### Summary of bulk modulus and elastic constant C44 in crystals of three elements

Using the unnamed code with r2SCAN, we computed bulk modulus and elastic constant C44 for 7 crystals of three elements. The values follow.

```json
[
  {"crystal": "TaW2C3", "structure": "P-6m2", "bulk modulus (GPa)": 365.70, "C44 (GPa)": 222.34},
  {"crystal": "ZrTaSi2", "structure": "R-3m", "bulk modulus (GPa)": 138.93, "C44 (GPa)": 105.11},
  {"crystal": "CaClF", "structure": "P4/nmm", "bulk modulus (GPa)": 55.92, "C44 (GPa)": 33.28},
  {"crystal": "Cd4SeS3", "structure": "P3m1", "bulk modulus (GPa)": 57.80, "C44 (GPa)": 14.10},
  {"crystal": "LaRuC", "structure": "P4/nmm", "bulk modulus (GPa)": 64.53, "C44 (GPa)": 11.63},
  {"crystal": "Zn5Se2S3", "structure": "I-4m2", "bulk modulus (GPa)": 72.93, "C44 (GPa)": 45.83},
  {"crystal": "LuYCu2", "structure": "Heusler", "bulk modulus (GPa)": 79.91, "C44 (GPa)": 39.66}
]
```

Where the elastic constant C44 is higher, the bulk modulus is usually higher too. This does not hold for CaClF and LaRuC. Although CaClF has the higher elastic constant C44 (33.28 GPa against 11.63 GPa), its bulk modulus of 55.92 GPa is lower than the 64.53 GPa of LaRuC. With 222.34 GPa, TaW2C3 tops the table in elastic constant C44. At the bottom is LaRuC, with 11.63 GPa.